# Crystals that contain lutetium: density and mean nearest-neighbour distance

Here we compare density and mean nearest-neighbour distance for 9 crystals that contain lutetium. The values come from calculations with MACE-MPA-0, run in MACE 0.3.16. Unlike the other values, the mean atomic mass is not computed. It is read off the formula. Calculations of this kind do not show whether all of these crystals can be made. Some exist only on paper.

```
crystal	structure	density (g/cm³)	mean atomic mass (u)	mean nearest-neighbour distance (Å)
LuScO3	R3c	7.001	53.58	2.10
LuN	P6_3/mmc	9.921	94.49	2.27
LuGa5Co	P4/mmm	8.167	83.22	2.60
LuYTa2O8	P2	8.282	62.81	1.99
LuRh3C	Pm-3m	11.699	99.14	2.24
LuAlFeO4	R3m	6.248	45.97	1.97
LuYInNi2	Amm2	8.183	99.22	2.64
Lu4CoSn8	Pmm2	9.029	131.42	2.91
LuYNb2O8	P1	6.520	48.14	2.04
```

Compare the two ends. Lu4CoSn8 shows the largest mean nearest-neighbour distance, 2.91 Å. LuAlFeO4 shows the smallest mean nearest-neighbour distance, 1.97 Å. Mean atomic mass and mean nearest-neighbour distance tend to move together. Where the mean atomic mass is higher, the mean nearest-neighbour distance is mostly larger. Take LuRh3C and LuGa5Co. LuRh3C has the higher mean atomic mass, 99.14 u against 83.22 u. But its mean nearest-neighbour distance is smaller, 2.24 Å against 2.60 Å.